**Minimum direct gap, volume per atom and density across crystals that contain lead**

The rows hold 7 crystals that contain lead. Their minimum direct gap, volume per atom and density are calculated values, obtained with revTPSS in VASP.

```
crystal     structure  minimum direct gap (eV)  volume per atom (Å³)  density (g/cm³)
PbZrO3           P4mm                     2.62                14.651            7.852
ZrTiPb2O6        P4mm                     2.04                13.598            7.931
TiPbSO2          Amm2                     1.02                15.557            6.813
Si2PbC3          P3m1                     0.98                12.763            6.492
HgPb4Te4Se        R3m                     0.84                31.782            8.458
Pb3Te2Se        P-3m1                     0.67                32.328            8.182
Pb4TeSeS2        C2/m                     0.49                28.740            7.941
```

Volume per atom and density go together, as a rule. A larger volume per atom mostly comes with a higher density. Compare TiPbSO2 with ZrTiPb2O6. The volume per atom is 15.557 Å³ for TiPbSO2 and 13.598 Å³ for ZrTiPb2O6. The density is 6.813 g/cm³ and 7.931 g/cm³. So TiPbSO2 has the larger volume per atom and yet the lower density.

Mean atomic mass divided by volume per atom gives the density. In u and Å³, multiplying by 1.6605 yields g/cm³. Split the table. The 3 crystals that contain selenium average 30.950 Å³ in volume per atom, the remaining ones 14.142 Å³.